### A table of minimum direct gap, density and mean nearest-neighbour distance for crystals that contain scandium

The table below lists minimum direct gap, density and mean nearest-neighbour distance for 9 crystals that contain scandium. All values were calculated with HSE06 in VASP 6.6.1.

\begin{tabular}{lrrrr}
\hline
crystal & structure & minimum direct gap (eV) & density (g/cm³) & mean nearest-neighbour distance (Å) \\
\hline
NaScS2 & R-3m & 3.699 & 2.7 & 2.662 \\
Sc2SeC & R3m & 1.515 & 3.5 & 2.244 \\
Sc2ZnO4 & R3m & 4.663 & 4.2 & 2.021 \\
Sc3Al3WO12 & R3 & 5.070 & 5.0 & 1.898 \\
Sc3Ga3WO12 & R3 & 4.975 & 5.8 & 1.925 \\
BaScNbSnO6 & R3m & 3.320 & 5.9 & 2.105 \\
ScAuTe2 & R-3m & 1.635 & 6.3 & 2.659 \\
ScAlIn2N4 & Cmmm & 2.224 & 6.6 & 2.183 \\
LiScRhSb & F-43m & 1.540 & 7.1 & 2.764 \\
\hline
\end{tabular}

In this set, the minimum direct gap spans 1.515 eV (Sc2SeC) to 5.070 eV (Sc3Al3WO12). Crystals with a larger minimum direct gap tend to have a smaller mean nearest-neighbour distance. NaScS2 and Sc2SeC go against this trend: NaScS2 has the larger minimum direct gap of the two (3.699 eV against 1.515 eV), yet its mean nearest-neighbour distance is larger (2.662 Å against 2.244 Å). On average, the minimum direct gap is 4.507 eV for the 4 crystals that contain oxygen and 2.123 eV for the others. With almost equal minimum direct gaps of 1.515 eV and 1.540 eV, Sc2SeC and LiScRhSb still differ clearly in mean nearest-neighbour distance: 2.244 Å against 2.764 Å.